This table collects the formation energy, elastic constant C11 and maximum zone-centre phonon frequency without LO shift of 15 crystals of space group P3m1 that contain oxygen. Each value was calculated in SevenNet 0.13.0 with SevenNet-0.

| crystal | formation energy (eV/atom) | C11 (GPa) | max. phonon at Γ, no LO shift (cm⁻¹) |
|---|---|---|---|
| LuY2ScO6 | -3.515 | 237 | 574.1 |
| LaLuO3 | -3.507 | 183 | 515.5 |
| LaGdO3 | -3.458 | 191 | 447.4 |
| LaScO3 | -3.381 | 148 | 588.7 |
| SrCeO3 | -3.146 | 129 | 514.3 |
| ZrTiNbO6 | -2.835 | 326 | 465.5 |
| Mg4HfGeO8 | -2.571 | 129 | 750.0 |
| Mg4GeSnO8 | -2.210 | 135 | 708.6 |
| CaZn2O3 | -1.864 | 137 | 559.9 |
| Zn4SiGeO8 | -1.710 | 117 | 874.5 |
| MgZnCu2O4 | -1.248 | 166 | 512.3 |
| GaCuO2 | -1.077 | 146 | 563.5 |
| RbLiSO | -0.945 | 32 | 833.2 |
| BaSiCO | -0.871 | 134 | 758.0 |
| In2CO | -0.103 | 170 | 567.8 |

The highest elastic constant C11 in the table belongs to ZrTiNbO6 (326 GPa), the lowest to RbLiSO (32 GPa). The maximum zone-centre phonon frequency without LO shift and the elastic constant C11 tend to move in opposite directions: where the maximum zone-centre phonon frequency without LO shift is higher, the elastic constant C11 is mostly lower. LaScO3 and SrCeO3 run against this tendency. LaScO3 has the higher maximum zone-centre phonon frequency without LO shift of the two (588.7 cm⁻¹ and 514.3 cm⁻¹), while its elastic constant C11 is higher (148 GPa and 129 GPa).